## Table: Poisson's ratio, minimum optical phonon frequency, longitudinal speed of sound and maximum zone-centre phonon frequency without LO shift for crystals of space group C2/m that contain nitrogen

The following table gives the Poisson's ratio, minimum optical phonon frequency, longitudinal speed of sound and maximum zone-centre phonon frequency without LO shift of 11 crystals of space group C2/m that contain nitrogen. Every value in it was calculated with PET-OMat-S+D3(BJ) in UPET.

```
crystal,Poisson's ratio,min. optical phonon at Γ (cm⁻¹),longitudinal speed of sound (km/s),"max. phonon at Γ, no LO shift (cm⁻¹)"
ScAl5N6,0.212,251,11.15,763.35
Sc6AlInN8,0.215,-64,9.01,649.28
YSc2N3,0.195,145,8.69,637.01
ScAlInN3,0.244,122,8.01,659.05
Y2ScAlN4,0.246,109,7.98,621.76
LaSc6InN8,0.237,-196,7.88,623.90
Y6ScGaN8,0.242,-53,7.18,587.46
Y2ScGaN4,0.277,-34,7.15,600.46
YAlInN3,0.254,108,7.13,625.54
AlGaInN3,0.251,109,7.08,662.44
Y2ScInN4,0.239,113,7.07,578.53
```

At one end of the range in Poisson's ratio stands Y2ScGaN4 with 0.277, at the other YSc2N3 with 0.195. On the whole, crystals with a higher longitudinal speed of sound have a lower Poisson's ratio, though the rule is not strict. Not every pair fits. For Y2ScAlN4 and Y2ScInN4 the longitudinal speed of sound is 7.98 km/s and 7.07 km/s, the Poisson's ratio 0.246 and 0.239, so Y2ScAlN4 has the higher Poisson's ratio in spite of its higher longitudinal speed of sound. Splitting the table into the 3 crystals that contain gallium and the rest, I find mean values of Poisson's ratio of 0.257 and 0.230. I follow the usual convention here and print imaginary phonon frequencies with a minus sign. Whenever one appears, the structure in this form is not stable.